## Crystals of four elements: density and mean nearest-neighbour distance

For 16 crystals of four elements, the density and mean nearest-neighbour distance were calculated with PBEsol using GPAW 26.7.0, and the results are collected below. Unlike the other columns, the mean atomic mass is not computed but simply read off from the formula.

| crystal | mean atomic mass (u) | density (g/cm³) | mean nearest-neighbour distance (Å) |
|---|---|---|---|
| CaMnAsF (P4/nmm) | 47 | 4.811 | 2.3898 |
| GaInHgSe4 (Aem2) | 100 | 6.267 | 2.4988 |
| CoCu2PbSe4 (I-42m) | 89 | 6.557 | 2.3737 |
| Si4Ge6SnPb (Pmm2) | 73 | 5.075 | 2.4417 |
| Pb6TeSe2S3 (P4/mmm) | 135 | 8.055 | 2.9981 |
| BaSrCd4P4 (C2/m) | 80 | 5.530 | 2.7222 |
| TaRe2WP4 (Amm2) | 108 | 12.469 | 2.4366 |
| Ti2NbWO8 (Immm) | 42 | 6.365 | 1.9733 |
| GaInNi4Sn2 (Pmmm) | 82 | 9.383 | 2.5784 |
| LiCu4As2P (P4/mmm) | 55 | 4.811 | 2.3672 |
| Zr2HfTiO8 (Pm) | 45 | 3.767 | 1.9322 |
| NaY2CuS4 (Cmcm) | 49 | 3.903 | 2.5330 |
| ZnCdB4H16 (Cmm2) | 11 | 2.147 | 1.2935 |
| AlGaIn2As4 (P-4m2) | 78 | 5.118 | 2.5141 |
| Cd3HgTe2S2 (P3m1) | 107 | 6.073 | 2.6112 |
| MgZnCd2Te4 (P3m1) | 103 | 5.310 | 2.7311 |

Pb6TeSe2S3 has the largest mean nearest-neighbour distance in the table, at 2.9981 Å, and ZnCdB4H16 the smallest, at 1.2935 Å. As a rule, the mean atomic mass and the mean nearest-neighbour distance go up together here, though not in every case. CoCu2PbSe4 does not fit this tendency. Its mean atomic mass is higher than that of NaY2CuS4 (89 u against 49 u), yet its mean nearest-neighbour distance is smaller (2.3737 Å against 2.5330 Å).